Calculated with r2SCAN in VASP 6.6.1, the change in volume per atom and gap between filled and empty levels of 7 caesium-doped crystals are collected in the table below.

| crystal | crystal structure | defect | change in volume (%) | gap between filled and empty levels (eV) |
|---|---|---|---|---|
| BaB6 | Pm-3m | Cs-doped, cell of 28 atoms | 1.3 | 0.000 |
| K4ZnAsP | R3m | Cs-doped, cell of 28 atoms | 1.9 | 1.168 |
| Rb2SnBr6 | Fm-3m | Cs-doped, cell of 36 atoms | 0.9 | 1.697 |
| RbNaH2 | P4/mmm | Cs-doped, cell of 32 atoms | 2.3 | 2.332 |
| RbKH2 | P4/mmm | Cs-doped, cell of 32 atoms | 2.3 | 3.043 |
| K2Ge2Pb2O7 | P-3 | Cs-doped, cell of 39 atoms | 2.1 | 3.534 |
| KCl | rock salt | Cs-doped, cell of 32 atoms | 2.7 | 5.756 |

By and large, gap between filled and empty levels increases along with change in volume per atom across these crystals. Compare Cs-doped RbNaH2 with Cs-doped K2Ge2Pb2O7. The change in volume per atom of Cs-doped RbNaH2 is larger (2.3 % against 2.1 %), yet its gap between filled and empty levels (2.332 eV) is smaller than that of Cs-doped K2Ge2Pb2O7 (3.534 eV).